For 6 crystals of space group R-3, the band gap and maximum atomic spin moment were calculated with LDA in FLEUR. The results are given below. All structures had previously been relaxed with rev-vdW-DF2.

| crystal | band gap (eV) | max. spin moment of an atom (μB) |
|---|---|---|
| FeBr3 | 0.0 | 3.64 |
| VBr3 | 0.0 | 1.80 |
| Ag2ReCl6 | 0.2 | 1.79 |
| CrBr3 | 1.1 | 2.81 |
| NiBr3 | 0.0 | 0.62 |
| CrSiTe3 | 0.3 | 2.99 |

FeBr3 shows the largest maximum atomic spin moment in the table (3.64 μB). The smallest maximum atomic spin moment belongs to NiBr3 (0.62 μB). The maximum atomic spin moment and the band gap show no clear relation in this table.

Measured band gaps are usually larger than those calculated with LDA.